Here are the calculated minimum direct gap, density and volume per atom for 17 crystals that contain sulfur, obtained with PBEsol in SIESTA. The mean atomic masses are taken from the formulas and were not calculated.

<table>
<tr><th>crystal</th><th>structure</th><th>mean atomic mass (u)</th><th>minimum direct gap (eV)</th><th>density (g/cm³)</th><th>volume per atom (Å³)</th></tr>
<tr><td>Pb5Te4S</td><td>I4/mmm</td><td>157.8</td><td>0.379</td><td>8.120</td><td>32.3</td></tr>
<tr><td>Bi2SCl2O</td><td>P-4m2</td><td>89.5</td><td>1.409</td><td>6.865</td><td>21.6</td></tr>
<tr><td>CdHgS2</td><td>R3m</td><td>94.3</td><td>0.286</td><td>6.190</td><td>25.3</td></tr>
<tr><td>Cd2HgS3</td><td>I-4m2</td><td>86.9</td><td>0.609</td><td>5.738</td><td>25.2</td></tr>
<tr><td>AgGaS2</td><td>P3m1</td><td>60.4</td><td>1.094</td><td>5.370</td><td>18.7</td></tr>
<tr><td>Zn2TeS</td><td>R3m</td><td>72.6</td><td>0.313</td><td>5.019</td><td>24.0</td></tr>
<tr><td>K2PtS2</td><td>Immm</td><td>67.5</td><td>1.768</td><td>4.786</td><td>23.4</td></tr>
<tr><td>Sr2TaAlS6</td><td>C2/m</td><td>57.6</td><td>0.563</td><td>4.523</td><td>21.1</td></tr>
<tr><td>ZrS2</td><td>Pca2_1</td><td>51.8</td><td>1.060</td><td>4.416</td><td>19.5</td></tr>
<tr><td>BiPS4</td><td>I-4</td><td>61.4</td><td>1.224</td><td>4.410</td><td>23.1</td></tr>
<tr><td>ZrSn3S8</td><td>R-3m</td><td>58.7</td><td>0.469</td><td>4.210</td><td>23.1</td></tr>
<tr><td>ScInCu2S4</td><td>I-4</td><td>51.9</td><td>1.318</td><td>4.148</td><td>20.8</td></tr>
<tr><td>Mg3Cd2Se2S3</td><td>R3m</td><td>55.2</td><td>1.819</td><td>3.614</td><td>25.4</td></tr>
<tr><td>LiScS2</td><td>R-3m</td><td>29.0</td><td>2.367</td><td>2.785</td><td>17.3</td></tr>
<tr><td>Mg2SeS</td><td>P3m1</td><td>39.9</td><td>2.768</td><td>2.670</td><td>24.8</td></tr>
<tr><td>Na6ZnS4</td><td>P6_3mc</td><td>30.1</td><td>2.189</td><td>2.336</td><td>21.4</td></tr>
<tr><td>ZnSO4</td><td>F-43m</td><td>26.9</td><td>4.740</td><td>2.250</td><td>19.9</td></tr>
</table>

There is a tendency for the minimum direct gap to be smaller in crystals whose density is higher. Bi2SCl2O and ZrSn3S8 go against this. The density of Bi2SCl2O is higher (6.865 g/cm³ against 4.210 g/cm³), but its minimum direct gap is larger (1.409 eV against 0.469 eV). The mean minimum direct gap is 2.414 eV for the 3 crystals that contain zinc and 1.224 eV for the remainder.